## Maximum shift of a host atom and outward shift of the neighbours of point defects in crystals that contain potassium

The following table gives the maximum shift of a host atom and outward shift of the neighbours of 16 point defects in crystals that contain potassium, as calculated with PET-OMat-S in UPET.

```
crystal,crystal structure,defect,max. shift of a host atom (Å),mean outward shift of neighbours (Å)
CsKHCl,P4mm,"H vacancy, cell of 31 atoms",0.95,0.9
KInTe2,I4/mcm,"In vacancy, cell of 31 atoms",0.58,0.5
KAlSiO4,P6_3,"Al vacancy, cell of 41 atoms",0.41,0.3
CsKIBr,Pmm2,"Br vacancy, +1% biaxial strain in the (100) plane, cell of 31 atoms",0.62,0.2
KBiS2,R-3m,"Bi vacancy, cell of 27 atoms",0.27,0.2
KLiTe,P4/nmm,"Li-on-Te antisite, +1.5% biaxial strain in the (001) plane, cell of 24 atoms",0.16,0.2
K2BrCl,P4/mmm,"Cl vacancy, cell of 31 atoms",0.34,0.2
K4Na2Al2As3P,Cm,"As-on-Al antisite, cell of 24 atoms",0.14,0.1
K2PdCl4,P4/mmm,"K vacancy, +0.75% biaxial strain in the (001) plane, cell of 27 atoms",0.13,0.1
KTaO3,cubic perovskite,"Ta vacancy, cell of 39 atoms",0.12,0.1
KCl,rock salt,"K vacancy, cell of 31 atoms",0.10,0.1
KMgF3,cubic perovskite,"K vacancy, cell of 39 atoms",0.07,0.1
K5Br2Cl3,C2/m,"Br-on-Cl antisite (site 2 of 2), cell of 30 atoms",0.09,0.1
KMgAs,P4/nmm,"K vacancy, cell of 23 atoms",0.13,0.0
KNaLi2Se2,P4mm,"Na-on-K antisite, cell of 24 atoms",0.08,0.0
K2AgBi,Cmcm,"Bi vacancy, cell of 31 atoms",0.24,-0.1
```

Crystals with a larger outward shift of the neighbours generally also had a larger maximum shift of a host atom. An exception to this tendency was the K vacancy in KCl: its outward shift of the neighbours was larger than that of the Bi vacancy in K2AgBi (0.1 Å against -0.1 Å), yet its maximum shift of a host atom was smaller (0.10 Å against 0.24 Å). The maximum shift of a host atom ranged from 0.07 Å for the K vacancy in KMgF3 to 0.95 Å for the H vacancy in CsKHCl.